For this report, the minimum direct gaps of 9 crystals that contain aluminium were calculated with PBEsol+D3(BJ) using PySCF 2.15.1, and the results are collected in the following table. All calculations were done on structures that had previously been relaxed with PBEsol. The mean atomic mass is included for comparison, and it is obtained from the chemical formula rather than from the calculations.

| crystal | structure | minimum direct gap (eV) | mean atomic mass (u) |
|---|---|---|---|
| Al2In3As2P3 | R3m | 0.661 | 64.1 |
| Al3In2P5 | R3m | 1.503 | 46.5 |
| AlGa2P3 | I-4m2 | 1.658 | 43.2 |
| AlGa2P3 | P3m1 | 1.829 | 43.2 |
| AlGaIn2O6 | P-6m2 | 2.028 | 42.2 |
| Al2AsP | R3m | 2.112 | 40.0 |
| AlP | zinc blende | 3.177 | 29.0 |
| AlP | wurtzite | 2.331 | 29.0 |
| AlN | wurtzite | 4.189 | 20.5 |

Of all the crystals in the table, AlN has the largest minimum direct gap at 4.189 eV, while Al2In3As2P3 has the smallest minimum direct gap at 0.661 eV. The minimum direct gap and the mean atomic mass appear to be inversely linked, since a larger minimum direct gap generally comes with a lower mean atomic mass in this set. A mean minimum direct gap of 1.397 eV is found for the 3 crystals that contain indium, against 2.549 eV for all the others.